## Crystals of space group C2/m that contain nitrogen: band gaps

Calculated values of the band gaps for 12 crystals of space group C2/m that contain nitrogen are collected in the table. The calculations used SCAN in VASP 6.6.1. Structures were not relaxed with the method used here but earlier, with PBEsol. The mean atomic mass follows from the chemical formula alone and did not need any calculation.

\begin{tabular}{lrr}
\hline
crystal & band gap (eV) & mean atomic mass (u) \\
\hline
Sc4AlN5 & 0.576 & 27.68 \\
Ti2CN & 0.000 & 30.44 \\
Sc5InN6 & 1.106 & 35.30 \\
Ti4MoN5 & 0.000 & 35.75 \\
Y2ScAlN4 & 0.679 & 38.22 \\
YSc2InN4 & 1.335 & 43.71 \\
HfTi2N3 & 0.000 & 52.71 \\
Y5InN6 & 1.304 & 53.62 \\
ZrMo5N6 & 0.000 & 54.58 \\
Y2InN3 & 2.021 & 55.78 \\
Sb4N3F3 & 0.395 & 58.61 \\
Hf5SnN6 & 0.000 & 91.27 \\
\hline
\end{tabular}

No clear connection between band gap and mean atomic mass appears among the crystals listed. A mean band gap of 1.442 eV is found for the 4 crystals that contain indium, and one of 0.206 eV for the others.